Formation energy, transverse speed of sound, Poisson's ratio and mean nearest-neighbour distance of crystals that contain arsenic

The table below lists the formation energy, transverse speed of sound, Poisson's ratio and mean nearest-neighbour distance of 8 crystals that contain arsenic, calculated with SevenNet-l3i5 in SevenNet 0.13.0.

| crystal | structure | formation energy (eV/atom) | transverse speed of sound (km/s) | Poisson's ratio | mean nearest-neighbour distance (Å) |
|---|---|---|---|---|---|
| In3AuAs3P | Amm2 | −0.10 | 1.813 | 0.325 | 2.5559 |
| Ga4Sb2AsP | Pm | −0.24 | 2.263 | 0.283 | 2.4794 |
| Al5GaSb3As3 | Pm | −0.29 | 2.387 | 0.322 | 2.5643 |
| MgSiAs2 | Pna2_1 | −0.32 | 2.376 | 0.348 | 2.4418 |
| Al5InSb2As4 | Pmm2 | −0.33 | 2.439 | 0.314 | 2.5562 |
| TaNb3Sb2As2 | Pmm2 | −0.35 | 2.321 | 0.358 | 2.7020 |
| GaAs | zinc blende | −0.35 | 2.407 | 0.292 | 2.4911 |
| Li6AsPO8 | P23 | −2.05 | 3.641 | 0.258 | 1.7980 |

In general, the formation energy tends to be lower where the transverse speed of sound is higher, though not in every case. Al5GaSb3As3 goes against this trend. Its transverse speed of sound is higher than that of TaNb3Sb2As2, 2.387 km/s against 2.321 km/s. Yet its formation energy is higher, −0.29 eV/atom against −0.35 eV/atom. The transverse speed of sound is highest for Li6AsPO8 and lowest for In3AuAs3P, with values of 3.641 km/s and 1.813 km/s.